The table below gives the surface energy and minimum direct gap of 6 films that contain gallium, all calculated with WC in SIESTA.

| crystal | crystal structure | film | surface energy (J/m²) | minimum direct gap (eV) |
|---|---|---|---|---|
| GaInAsP(11-20) | R3m | 8.1 Å | 0.570 | 1.348 |
| GaBi(110) | zinc blende | 4.6 Å | 0.370 | 1.096 |
| GaAs(110) | zinc blende | 12.1 Å | 0.710 | 1.032 |
| GaCuSe2(110) | I-42d | 11.9 Å | 0.456 | 0.990 |
| Ga2Se3(10-11) | R-3c | 8.0 Å | -0.008 | 0.945 |
| GaIn2P3(100) | I-4m2 | 6.1 Å | 0.792 | 0.856 |

The minimum direct gap is largest for GaInAsP(11-20) and smallest for GaIn2P3(100), the two values being 1.348 eV and 0.856 eV. Sorting the crystals by minimum direct gap leaves the surface energy without any clear pattern.